Calculations with SIESTA at the PBE level furnish the density of states near the Fermi level and Fermi velocity of the 11 crystals that contain silicon collected in the following table. The geometries used here are those obtained from an earlier relaxation with PBEsol. The column giving the mean atomic mass is derived from the formula, not from the calculations.

| crystal | structure | DOS within 0.2 eV of the Fermi level (states/eV per atom) | mean Fermi velocity (×10⁵ m/s) | mean atomic mass (u) |
|---|---|---|---|---|
| VRuSi | half-Heusler | 1.49 | 2.3 | 60 |
| Ir2SiGe | Heusler | 1.16 | 3.2 | 121 |
| LaCo2Si | R-3m | 0.87 | 2.4 | 71 |
| HfNbSi2 | Pmmm | 0.54 | 5.4 | 82 |
| VSiC2 | R3m | 0.51 | 2.7 | 26 |
| LaPt2Si | R-3m | 0.44 | 6.3 | 139 |
| SiPbAs2 | P3m1 | 0.34 | 6.4 | 96 |
| Ni2SiGe | Pmm2 | 0.31 | 5.9 | 55 |
| NiPdSi2 | P4mm | 0.29 | 6.4 | 55 |
| TaSi2 | I4/mmm | 0.28 | 7.7 | 79 |
| Si3C | R3m | 0.23 | 8.1 | 24 |

The density of states near the Fermi level and the Fermi velocity broadly move in opposite directions: where the one is higher, the other is usually lower. Compare Ir2SiGe with LaCo2Si: the density of states near the Fermi level is higher for Ir2SiGe (1.16 states/eV per atom, against 0.87 states/eV per atom), whereas the Fermi velocity is higher (3.2 ×10⁵ m/s, against 2.4 ×10⁵ m/s). No crystal in the table exceeds Si3C in Fermi velocity (8.1 ×10⁵ m/s), and none falls below VRuSi (2.3 ×10⁵ m/s).